Survey of films that contain arsenic: mean nearest-neighbour distance, band gap, work function and surface energy

The table lists the mean nearest-neighbour distance, band gap, work function and surface energy of 16 films that contain arsenic, all calculated with PBEsol in the unnamed code.

| crystal | crystal structure | film | mean nearest-neighbour distance (Å) | band gap (eV) | work function (eV) | surface energy (J/m²) |
|---|---|---|---|---|---|---|
| Ta5As4(110) | I4/m | 20.8 Å | 2.6218 | 0.0 | 4.1 | 1.15 |
| Nb4As3P(010) | Cm | 3.4 Å | 2.4654 | 0.0 | 5.0 | 2.08 |
| Ga5AsP3N(100) | Imm2 | 5.6 Å | 2.2303 | 0.0 | 5.0 | 0.90 |
| Mo5As4(110) | I4/m | 6.8 Å | 2.5362 | 0.0 | 4.3 | 1.29 |
| Ca3Ag3SbAs2(10-10) | P-62m | 18.7 Å | 2.7918 | 0.0 | 2.3 | 1.00 |
| PdAsSe(110) | P2_13 | 8.6 Å | 2.4217 | 0.0 | 5.1 | 0.88 |
| BaCu4As2(10-10) | R-3m | 3.6 Å | 2.4566 | 0.0 | 3.8 | 1.06 |
| Ta2As3P(010) | Cm | 5.0 Å | 2.4932 | 0.0 | 4.5 | 1.94 |
| LiAuAsCl(010) | Pmmn | 14.3 Å | 2.4632 | 0.0 | 4.9 | 0.46 |
| RbCd4As3(11-20) | R-3m | 6.7 Å | 2.7599 | 0.0 | 4.2 | 0.46 |
| BaCu2As2(100) | I4/mmm | 10.5 Å | 2.5573 | 0.0 | 3.9 | 0.88 |
| BaCr2As2(101) | I4/mmm | 11.4 Å | 2.5649 | 0.0 | 4.1 | 1.11 |
| ZrRuAs(10-10) | P-62m | 11.4 Å | 2.5671 | 0.0 | 3.7 | 2.31 |
| Ta2AsP(11-20) | P-6m2 | 10.0 Å | 2.5032 | 0.0 | 4.3 | 2.60 |
| Ba3LaAs2(100) | Immm | 9.3 Å | 3.1274 | 0.0 | 2.2 | 0.42 |
| NbSiAs(100) | P4/nmm | 8.7 Å | 2.5621 | 0.0 | 4.6 | 2.10 |

The mean nearest-neighbour distance ranges from 2.2303 Å for Ga5AsP3N(100) to 3.1274 Å for Ba3LaAs2(100). There is a tendency for the work function to be smaller in crystals whose mean nearest-neighbour distance is larger.

Compare NbSiAs(100) with BaCu4As2(10-10): a larger mean nearest-neighbour distance for NbSiAs(100) (2.5621 Å against 2.4566 Å) comes with a larger work function (4.6 eV against 3.8 eV). The mean nearest-neighbour distance hardly separates Nb4As3P(010) from BaCu4As2(10-10) (2.4654 Å against 2.4566 Å). Their work functions, 5.0 eV and 3.8 eV, differ clearly.